**Table of calculated densities of states near the Fermi level for crystals of the CsCl type that contain silver**

Listed below are the densities of states near the Fermi level of 7 crystals of the CsCl type that contain silver, as calculated with PBE using Elk. All calculations were performed on structures previously relaxed with PBEsol. Mean atomic masses were obtained from the chemical formulas rather than from the calculations.

| crystal | DOS within 0.2 eV of the Fermi level (states/eV per atom) | mean atomic mass (u) |
|---|---|---|
| LaAg | 1.067 | 123 |
| CdAg | 0.248 | 110 |
| ZnAg | 0.240 | 87 |
| MgAg | 0.280 | 66 |
| LiAg | 0.292 | 57 |
| CoAg | 1.087 | 83 |
| ScAg | 0.839 | 76 |

The density of states near the Fermi level ranges from 0.240 states/eV per atom for ZnAg to 1.087 states/eV per atom for CoAg. Within this set, the densities of states near the Fermi level and mean atomic masses show no evident correlation. For LaAg and CoAg, nearly identical densities of states near the Fermi level (1.067 states/eV per atom vs 1.087 states/eV per atom) are accompanied by distinctly different mean atomic masses (123 u vs 83 u).